## Mean nearest-neighbour distance and density for a set of crystals that contain zinc

The table lists mean nearest-neighbour distance and density for 9 crystals that contain zinc. All values were calculated with MACE-MPA-0 in MACE 0.3.16.

```
crystal      structure  mean nearest-neighbour distance (Å)  density (g/cm³)
ZrZnNi4          F-43m                                2.529              8.3
Zn5HgTeS5         P3m1                                2.408              5.1
Zn4SiGe3O12         R3                                1.895              6.0
MgZnHgTe3         Imm2                                2.772              5.5
Sc2ZnS4         spinel                                2.437              3.2
Zn2SO               Cm                                2.087              4.7
ZnCu2GeSe4       I-42m                                2.434              5.3
BaCaMg2Zn2        Amm2                                3.062              3.7
Mg5ZnO6           P31m                                1.985              3.2
```

No clear pattern links the density to the mean nearest-neighbour distance in this set.